## Calculation record: mean nearest-neighbour distance and surface energy of films that contain nitrogen

The table lists the calculated mean nearest-neighbour distance and surface energy of 16 films that contain nitrogen. All values were obtained with PET-OMAD-S in UPET.

```
crystal,crystal structure,film,mean nearest-neighbour distance (Å),surface energy (J/m²)
Ti6C5N(010),C2/m,4.5 Å,2.08,4.1
Ta2NbCN2(010),Amm2,18.2 Å,2.07,3.2
TiNbCN(11-20),R3m,6.2 Å,2.03,3.2
TaNbCN(11-20),R3m,9.4 Å,2.12,2.9
Nb2N(10-10),P-31m,18.2 Å,2.12,2.6
Sc3InN4(11-20),R-3m,8.1 Å,2.14,2.5
HfWN2(11-20),P-6m2,7.4 Å,2.10,2.4
ZrMo2N3(10-10),P6_322,13.0 Å,2.14,2.3
MgSiN2(010),Pna2_1,13.0 Å,1.80,2.1
Ga3AlN4(11-20),P3m1,8.0 Å,1.88,1.9
TiMoN2(10-10),P-3m1,9.9 Å,2.08,1.8
SrMg2N2(11-20),P-3m1,5.5 Å,2.19,1.5
Zr2HfN3(110),I4/mmm,9.2 Å,2.19,1.4
TiN(001),rock salt,8.5 Å,2.04,1.4
Nb2CN(110),P4/mmm,6.6 Å,2.14,1.2
AlBAsN(11-20),R3m,8.1 Å,1.73,1.2
```

In this set, the mean nearest-neighbour distance does not follow the surface energy in any clear way. The mean surface energy is 2.9 J/m² among the 5 crystals that contain carbon and 1.9 J/m² among the others.